Elastic constant C11, elastic constant C44 and Poisson's ratio of crystals of space group I-4

Using MACE-MPA-0 in MACE, we calculated the elastic constant C11, elastic constant C44 and Poisson's ratio of 12 crystals of space group I-4, and the results are listed below.

| crystal | C11 (GPa) | C44 (GPa) | Poisson's ratio |
|---|---|---|---|
| BeSO4 | 79 | 33.0 | 0.1108 |
| Al2AsPO8 | 45 | 17.9 | 0.1478 |
| BeSeO4 | 78 | 34.6 | 0.1648 |
| BeTeO4 | 60 | 28.5 | 0.2086 |
| Zn2AlPN4 | 239 | 134.9 | 0.2733 |
| In2CdSe4 | 35 | 19.7 | 0.2835 |
| Ga4InSb5 | 73 | 33.8 | 0.2841 |
| LiAgB2O4 | 301 | 70.9 | 0.3155 |
| BeAg2SnSe4 | 63 | 22.1 | 0.3463 |
| LiAgB2Se4 | 99 | 30.6 | 0.3478 |
| AlAgPbTe4 | 24 | 9.1 | 0.3528 |
| VBeAg2Se4 | 67 | 18.8 | 0.3580 |

- The table spans elastic constant C44 values from 9.1 GPa for AlAgPbTe4 up to 134.9 GPa for Zn2AlPN4.
- A higher elastic constant C44 mostly comes with a higher elastic constant C11 in this table, though not in every case.
- Exceptions exist. For BeSeO4, the elastic constant C44 is 34.6 GPa and the elastic constant C11 78 GPa, for LiAgB2Se4 they are 30.6 GPa and 99 GPa, so the elastic constant C44 of BeSeO4 is higher while its elastic constant C11 is lower.
- Consider the series BeSO4 33.0 GPa, BeSeO4 34.6 GPa, BeTeO4 28.5 GPa, where one element moves down its group. The elastic constant C44 changes direction along the way.